Computed band gaps for crystals that contain sulfur

For 19 crystals that contain sulfur, the band gaps come from calculations with HSE06@PBE in GPAW. The table collects them. All structures come from an earlier relaxation with r2SCAN. The calculations do not give the mean atomic mass. It is derived from the formula of each crystal.

```
crystal               band gap (eV)  mean atomic mass (u)
Pb2SeS (P4/mmm)                0.63                 131.4
SrGeTeS6 (P312)                0.93                  53.4
Zn4TeSeS2 (P3m1)               1.11                  66.5
Cd6TeSeS4 (Cm)                 1.18                  84.1
GaTlS2 (I4/mcm)                1.24                  84.6
TaTlS3 (Pnma)                  1.26                  96.3
MgCd2Hg3S6 (Cm)                1.32                  86.9
Pb2BiSb3S6O6 (P1)              1.33                  70.9
HfSn3S8 (R-3m)                 1.58                  65.9
ZrHfSn2S8 (C222)               1.69                  63.6
Mg2Cd3Hg3S8 (P222)             1.86                  77.8
Zr3HfS8 (Amm2)                 1.93                  59.1
MgZnCd4S6 (P3m1)               2.33                  61.0
Zn2Ag4Si2S7O (P1)              2.78                  53.7
Zn2CdS3 (Cmc2_1)               2.84                  56.6
Mg3Zn3Se4S2 (Pmn2_1)           3.08                  54.1
ZrSi2SnSO7 (Cm)                3.13                  34.2
Na3Y3Se2S4 (P-1)               3.17                  51.8
Mg3Se2S (Cmc2_1)               3.82                  43.8
```

The mean atomic mass and the band gap tend to move in opposite directions. A higher mean atomic mass usually comes with a smaller band gap. An exception to the trend: Mg2Cd3Hg3S8 has a higher mean atomic mass than SrGeTeS6 (77.8 u against 53.4 u), but a larger band gap (1.86 eV against 0.93 eV). The mean atomic mass of SrGeTeS6 is 53.4 u, close to the 54.1 u of Mg3Zn3Se4S2. The band gap, however, is 0.93 eV for SrGeTeS6 and 3.08 eV for Mg3Zn3Se4S2.